# Table of change in volume per atom and maximum gap near the Fermi level for cadmium-doped crystals

Ran 8 cadmium-doped crystals in VASP with r2SCAN+D3(BJ). The table lists the resulting change in volume per atom and maximum gap near the Fermi level.

```
crystal     crystal structure                      defect  change in volume (%)  max. gap near the Fermi level (eV)
ScAlSe3                  P3m1  Cd-doped, cell of 35 atoms                   1.5                                1.80
GaBP2                     R3m  Cd-doped, cell of 28 atoms                   0.9                                0.38
Na3Sb                P6_3/mmc  Cd-doped, cell of 24 atoms                   0.1                                0.84
InSe                      R3m  Cd-doped, cell of 28 atoms                  -1.0                                0.62
Sb2Te3                   R-3m  Cd-doped, cell of 35 atoms                  -1.3                                0.57
BiSb3Te5Se                R3m  Cd-doped, cell of 30 atoms                  -1.4                                0.43
Ga2In2Te3S               P3m1  Cd-doped, cell of 32 atoms                  -1.5                                0.80
BiSbTe2Se                  Cm  Cd-doped, cell of 30 atoms                  -1.5                                0.72
```

Maximum gap near the Fermi level and change in volume per atom do not follow each other here in any clear way. Cd-doped ScAlSe3 has the largest maximum gap near the Fermi level in the table, 1.80 eV. Cd-doped GaBP2 has the smallest, 0.38 eV.